VASP calculations with HSE06 gave the maximum atomic spin moments of the 8 crystals of space group Pnma set out in the table. Before these calculations, all structures were relaxed with r2SCAN. No calculation was needed for the mean atomic mass, which is fixed by the formula.

| crystal | mean atomic mass (u) | max. spin moment of an atom (μB) |
|---|---|---|
| VPtSi | 91 | 1.33 |
| YCrO3 | 38 | 2.84 |
| MnSeO3 | 36 | 4.60 |
| LaMnO3 | 48 | 3.89 |
| LaCrO3 | 48 | 2.81 |
| NaTi2O4 | 26 | 0.45 |
| CaMnO3 | 29 | 2.92 |
| CaRuO3 | 38 | 1.54 |

Mean atomic mass and maximum atomic spin moment do not appear to be connected in any clear way across these crystals. Maximum atomic spin moment runs from 0.45 μB for NaTi2O4 up to 4.60 μB for MnSeO3.